The following table contains calculated values of effective electron mass and band gap for 10 crystals that contain strontium. The calculations were carried out in VASP 6.6.1 with PBEsol.

```
crystal	electron mass (mₑ)	band gap (eV)
SrZnAsI (Pmm2)	0.2	0.86
Sr3CaHF7 (Amm2)	1.6	4.83
SrCa3Zn2N4 (Amm2)	1.3	0.69
SrSnF4 (R-3m)	0.6	3.41
Ba2SrTeO6 (R-3)	0.5	3.40
Sr3Nb4Pb3S16 (C2/m)	0.9	1.52
BaSrSb2O6 (Cm)	0.3	0.80
CsSrI3 (Cm)	0.3	3.66
SrO2 (I4/mmm)	0.6	2.76
Sr2Ca2Al6O13 (Fmm2)	0.5	3.56
```

The effective electron mass does not follow the band gap in any clear way for the crystals listed here. The largest effective electron mass in the table is found for Sr3CaHF7 (1.6 mₑ), and the smallest effective electron mass for SrZnAsI (0.2 mₑ). The 3 crystals that contain calcium have a mean effective electron mass of 1.1 mₑ. For the others, a mean of 0.5 mₑ is found.